Below are the gap between filled and empty levels and maximum atomic spin moment of 8 niobium-doped crystals that contain oxygen, all computed with r2SCAN using the unnamed code. The geometries used here were relaxed with PBE beforehand.

| crystal | crystal structure | defect | gap between filled and empty levels (eV) | max. spin moment of an atom (μB) |
|---|---|---|---|---|
| HfTiO4 | Cm | Nb-doped, cell of 48 atoms | 0.000 | 0.2 |
| MgSeO4 | Cmcm | Nb-doped, cell of 36 atoms | 0.077 | 0.3 |
| Ba4Ti2PtO10 | Cmce | Nb-doped, cell of 34 atoms | 0.933 | 0.4 |
| Zr3HfO8 | Pmm2 | Nb-doped, cell of 48 atoms | 0.699 | 0.5 |
| Zr4HfO10 | I4/m | Nb-doped, cell of 60 atoms | 0.411 | 0.6 |
| ZrHfSiGeO8 | I-4 | Nb-doped, cell of 48 atoms | 1.620 | 0.6 |
| ZrRuO4 | Cmmm | Nb-doped, cell of 24 atoms | 0.000 | 1.2 |
| TiCoO3 | R-3 | Nb-doped, cell of 40 atoms | 0.330 | 2.5 |

There is no clear link between gap between filled and empty levels and maximum atomic spin moment here.